# Elastic constant C44, Poisson's ratio and Debye temperature of crystals of two elements

Let me start with what is in the table: 11 crystals of two elements and their elastic constant C44, Poisson's ratio and Debye temperature, each value from a UPET calculation with PET-OMAD-S.

| crystal | structure | C44 (GPa) | Poisson's ratio | elastic Debye temperature (K) |
|---|---|---|---|---|
| GaPd | CsCl type | 51 | 0.3973 | 245.6 |
| LaHg3 | Cu3Au type | 23 | 0.3640 | 124.4 |
| GaAs | Pa-3 | 39 | 0.2386 | 308.1 |
| TiAl2 | fluorite | 17 | 0.4042 | 274.1 |
| CaHg | CsCl type | 27 | 0.2616 | 189.2 |
| PdSn2 | fluorite | 11 | 0.4224 | 155.4 |
| ZrPd3 | Cu3Au type | 99 | 0.2938 | 370.9 |
| Sb4C3 | R-3m | 21 | 0.2479 | 280.5 |
| Al2Au | antifluorite | 48 | 0.3404 | 276.7 |
| TaMo3 | P4/mmm | 68 | 0.3426 | 348.1 |
| NbRe2 | CdI2 type | 85 | 0.3603 | 312.3 |

Nothing in the table has a Debye temperature above that of ZrPd3, 370.9 K, or below that of LaHg3, 124.4 K. On the whole, Debye temperature and elastic constant C44 go up together, in the sense that crystals whose Debye temperature is higher mostly have a higher elastic constant C44. One exception is Sb4C3 against GaPd: Sb4C3 has the higher Debye temperature (280.5 K against 245.6 K), yet its elastic constant C44 is lower, 21 GPa against 51 GPa. If you put TiAl2 next to LaHg3, you see the tendency fail again. The Debye temperature of TiAl2 is higher (274.1 K against 124.4 K), but its elastic constant C44 (17 GPa) is lower than that of LaHg3 (23 GPa). Similar Debye temperature doesn't mean similar elastic constant C44, as GaAs (308.1 K) and NbRe2 (312.3 K) show with an elastic constant C44 of 39 GPa and 85 GPa respectively.